The table below lists the lattice parameter a, density and effective electron mass of 12 crystals of space group I4_1/a, calculated with PBEsol in GPAW.

| crystal | a (Å) | density (g/cm³) | electron mass (mₑ) |
|---|---|---|---|
| BaAu2O4 | 6.45 | 9.191 | 2.430 |
| HfSnO4 | 5.07 | 8.898 | 0.375 |
| ZrHfO4 | 5.05 | 8.421 | 0.801 |
| CaWO4 | 5.22 | 6.229 | 3.296 |
| LuNbS4 | 6.16 | 5.162 | 0.855 |
| BaMoSe4 | 6.57 | 4.920 | 1.109 |
| SrWS4 | 6.27 | 4.367 | 0.873 |
| KIO4 | 5.77 | 3.669 | 0.711 |
| CaMoS4 | 6.11 | 3.163 | 0.845 |
| KBrO4 | 5.52 | 3.050 | 0.842 |
| KClO4 | 5.25 | 2.546 | 0.602 |
| LiAlH4 | 4.52 | 1.243 | 0.486 |

The effective electron mass is largest for CaWO4 (3.296 mₑ) and smallest for HfSnO4 (0.375 mₑ). For most of the crystals, a larger effective electron mass goes together with a larger lattice parameter a. One departure from the trend involves CaWO4 and LuNbS4: CaWO4 has the larger effective electron mass of the two (3.296 mₑ versus 0.855 mₑ) but the smaller lattice parameter a (5.22 Å versus 6.16 Å). Down the group, the effective electron mass does not change monotonically: KClO4 0.602 mₑ, KBrO4 0.842 mₑ, KIO4 0.711 mₑ.